Computed mean nearest-neighbour distance and density, crystals that contain cadmium

Included here are 16 crystals that contain cadmium, each with its mean nearest-neighbour distance and density. The calculations were carried out in LAMMPS 22 Jul 2025 at the Stillinger-Weber level.

| crystal | mean nearest-neighbour distance (Å) | density (g/cm³) |
|---|---|---|
| ZnCdTeSe (I-4m2) | 2.578 | 5.7 |
| Cd5Hg3Te8 (Pm) | 2.801 | 6.7 |
| Zn2CdHgTe4 (Cm) | 2.679 | 6.4 |
| Cd2TeS (Cm) | 2.607 | 5.5 |
| ZnCdHg2Se2S2 (Pmm2) | 2.482 | 6.6 |
| Cd4HgSe5 (I-4m2) | 2.622 | 6.2 |
| Cd3SeS2 (P31m) | 2.540 | 5.2 |
| ZnCd3Se4 (P3m1) | 2.549 | 5.7 |
| CdHgTeSe (Pm) | 2.673 | 7.0 |
| Cd3Se2S (Cm) | 2.566 | 5.5 |
| HgCdTe2 (Pmc2_1) | 2.799 | 7.0 |
| Cd5Se2S3 (Cm) | 2.545 | 5.2 |
| Cd3HgSe4 (P3m1) | 2.621 | 6.4 |
| CdHg2Te3 (C222) | 2.799 | 7.3 |
| Zn4Cd3Se3S4 (R3m) | 2.425 | 4.9 |
| Zn3Cd2Se2S3 (R3m) | 2.413 | 4.9 |

As a rule, though not without exception, a larger mean nearest-neighbour distance is accompanied by a higher density in this set. The trend does not hold for Cd2TeS and ZnCdHg2Se2S2. Although Cd2TeS has the larger mean nearest-neighbour distance of the two (2.607 Å versus 2.482 Å), its density of 5.5 g/cm³ is lower than that of ZnCdHg2Se2S2 (6.6 g/cm³). At 2.801 Å, the mean nearest-neighbour distance of Cd5Hg3Te8 is the largest in the table, whereas that of Zn3Cd2Se2S3, at 2.413 Å, is the smallest.